Computed formation energy and density for a set of crystals that contain hafnium

Calculations with WC in SIESTA 5.4.2 gave the formation energy and density of the 7 crystals that contain hafnium shown below. The mean atomic mass is not a computed result. It follows from the chemical formula.

```
crystal	formation energy (eV/atom)	density (g/cm³)	mean atomic mass (u)
Zr2HfSiO8 (Cm)	-3.2707	5.594	43.1
Hf2AlC (R-3m)	-0.7318	10.066	99.0
Zr2HfNb2N5 (R3m)	-1.8635	9.068	61.7
HfZnO3 (R-3)	-2.7564	8.496	58.4
Hf2TiSiO8 (Pm)	-3.3444	7.223	46.7
HfTiN2 (C2/m)	-2.1286	9.990	63.6
Ba2HfTiO6 (Amm2)	-3.4973	7.250	59.7
```

Crystals with a higher formation energy tend to have a higher density as well. The trend does not hold for Zr2HfSiO8 against Ba2HfTiO6. Although Zr2HfSiO8 has a higher formation energy, −3.2707 eV/atom compared with −3.4973 eV/atom, its density of 5.594 g/cm³ is lower than the 7.250 g/cm³ of Ba2HfTiO6. For the 4 entries that contain oxygen, the mean formation energy comes to −3.2172 eV/atom. For the rest it is −1.5746 eV/atom.